Below you will find 10 point defects in crystals that contain sulfur. Their distance to the site's neighbours, change in volume per atom, substitution energy and maximum gap near the Fermi level were computed with rev-vdW-DF2 in VASP.

| crystal | crystal structure | defect | mean distance to neighbours (Å) | change in volume (%) | substitution energy (eV) | max. gap near the Fermi level (eV) |
|---|---|---|---|---|---|---|
| ZrSnSeS3 | P3m1 | I-doped, cell of 24 atoms | 2.96 | 1.51 | -0.011 | 0.48 |
| W4TeSe6S | P3m1 | I-doped, cell of 48 atoms | 2.77 | -0.30 | 0.844 | 0.55 |
| GeS | Pnma | Te-doped, cell of 32 atoms | 2.75 | 2.79 | 0.973 | 1.06 |
| Sb2S3 | Pnma | Si-doped, cell of 40 atoms | 2.70 | -0.57 | 2.977 | 0.63 |
| ZrHf3Se5S3 | Cm | Cl-doped, cell of 24 atoms | 2.66 | -0.99 | -0.711 | 0.41 |
| HfSnS4 | P3m1 | Sc-doped, cell of 24 atoms | 2.57 | -1.60 | 0.579 | 0.83 |
| W2TeSeS2 | P3m1 | Mo-doped, cell of 24 atoms | 2.57 | -0.06 | -0.454 | 0.52 |
| Mo4Se7S | P3m1 | W-doped, cell of 36 atoms | 2.54 | 0.06 | 0.379 | 0.65 |
| Mo2TeS3 | P3m1 | Se-doped, cell of 24 atoms | 2.53 | -1.11 | -0.980 | 0.43 |
| MnPS3 | C2/m | Co-doped, cell of 30 atoms | 2.48 | -1.76 | 1.039 | 0.62 |

The largest maximum gap near the Fermi level in the table belongs to Te-doped GeS (1.06 eV). The smallest maximum gap near the Fermi level belongs to Cl-doped ZrHf3Se5S3 (0.41 eV). Crystals with a larger maximum gap near the Fermi level tend to have a higher substitution energy as well, though not in every case. An example that breaks the pattern: Sc-doped HfSnS4 (maximum gap near the Fermi level 0.83 eV, substitution energy 0.579 eV) and Co-doped MnPS3 (maximum gap near the Fermi level 0.62 eV, substitution energy 1.039 eV). Although the maximum gap near the Fermi level of Sc-doped HfSnS4 is larger, its substitution energy is lower. The mean maximum gap near the Fermi level is 0.52 eV for the 5 crystals that contain selenium and 0.71 eV for all others. For the defect energies, atoms are exchanged with the pure elements, and the defects are neutral.